## Tabulated elastic constant C44, transverse speed of sound and Poisson's ratio for crystals that contain ruthenium

Here we turn to 13 crystals that contain ruthenium. Their elastic constant C44, transverse speed of sound and Poisson's ratio, as listed in the table, come from calculations with PET-OMat-S performed in UPET 0.3.1. The mean atomic mass is not a calculated result. It follows directly from the chemical formula.

```
crystal,C44 (GPa),transverse speed of sound (km/s),mean atomic mass (u),Poisson's ratio
Ru3Ge (Cu3Au type),32,1.5,94,0.450
Pd2RuBi3 (R-3c),44,1.7,157,0.345
TiAgRuW (P4mm),92,2.3,110,0.321
Ru4SbP (P4mm),31,2.4,93,0.361
Ni5Ru3Si2Ge2 (P3m1),53,2.4,67,0.379
NiRuSi4 (R-3m),37,2.5,45,0.401
YRu3Sn2 (P6/mmm),71,2.6,105,0.315
AlRhRu (I4mm),148,2.9,77,0.329
NiRu3Si8 (Pm-3m),66,3.0,49,0.356
RuMo (P4/mmm),136,3.1,99,0.326
ScTaRu2 (Heusler),84,3.1,107,0.275
Hf2Nb2RuN5 (R3m),136,3.2,71,0.311
Al3CuRu2 (P4/mmm),94,3.6,58,0.258
```

Of the crystals listed, AlRhRu has the highest elastic constant C44, at 148 GPa, and Ru4SbP the lowest, at 31 GPa. A higher elastic constant C44 generally goes along with a lower Poisson's ratio in this table. A comparison of AlRhRu with ScTaRu2 runs the other way. With 148 GPa against 84 GPa, the elastic constant C44 of AlRhRu is higher, while its Poisson's ratio, 0.329 against 0.275, is higher.